## Calculated bulk modulus, Debye temperature and elastic constant C11: crystals of space group I4/mmm that contain fluorine

What the table holds is the bulk modulus, Debye temperature and elastic constant C11 of 7 crystals of space group I4/mmm that contain fluorine, and every value comes from a PET-MAD-S 1.6 calculation run in UPET.

```
crystal	bulk modulus (GPa)	elastic Debye temperature (K)	C11 (GPa)
Zn2CdBr4F2	39	213.3	60
K2AgF4	45	270.4	71
Cd2PbF6	96	277.8	125
Rb2MgF4	46	328.4	89
K2Na3F5	40	397.3	69
K2MgF4	54	441.2	110
SrCa2F6	81	457.3	131
```

Nothing in the table has a bulk modulus above that of Cd2PbF6, 96 GPa, or below that of Zn2CdBr4F2, 39 GPa. As a rough rule in this table, a higher bulk modulus goes along with a higher elastic constant C11, with some exceptions. One exception is Cd2PbF6 against SrCa2F6: Cd2PbF6 has the higher bulk modulus (96 GPa against 81 GPa), yet its elastic constant C11 is lower, 125 GPa against 131 GPa.